## Density of states near the Fermi level and maximum atomic spin moment of films with (110) faces that contain iron, calculated

The table gives density of states near the Fermi level and maximum atomic spin moment of 14 films with (110) faces that contain iron. These are calculated values, obtained with r2SCAN in the unnamed plane-wave code. Before these calculations, the structures were relaxed with PBEsol.

```
crystal             crystal structure                    film  DOS within 0.2 eV of the Fermi level (states/eV per atom)  max. spin moment of an atom (μB)
AlFe(110)                           –  8 Å, Al at the surface                                                        0.6                               2.6
FeCoB(110)                       Fmmm                   7.1 Å                                                        0.6                               2.8
Fe2CoNiB2(110)                   Fmm2                   7.1 Å                                                        0.5                               2.8
Fe3Sn(110)                      Fm-3m                   4.2 Å                                                        0.8                               2.9
AlFe2Co(110)                        –  8 Å, Co at the surface                                                        0.8                               3.0
FeCo(110)                   CsCl type                   7.9 Å                                                        0.4                               3.1
FeNi(110)                      P4/mmm                  10.5 Å                                                        0.7                               3.1
Fe5Co4Ni(110)                  P4/mmm                   7.9 Å                                                        0.5                               3.1
FeCo2Ni3(110)                    P4mm                   6.9 Å                                                        0.9                               3.1
MnFeCoSi(110)                       –  8 Å, Fe at the surface                                                        0.7                               3.3
MnFeCo2Ni2Pt2(110)                  –  8 Å, Fe at the surface                                                        0.7                               3.6
MnFe2Co(110)                   P4/mmm                   5.9 Å                                                        0.8                               3.6
MnFePdSi(110)                   F-43m                   8.2 Å                                                        0.6                               3.9
MnFeNiPt(110)                    P4mm                   5.7 Å                                                        0.6                               4.1
```

The maximum atomic spin moment of MnFeNiPt(110) is the largest in the set (4.1 μB). The maximum atomic spin moment of AlFe(110) is the smallest (2.6 μB). There is no clear trend between the density of states near the Fermi level and the maximum atomic spin moment here.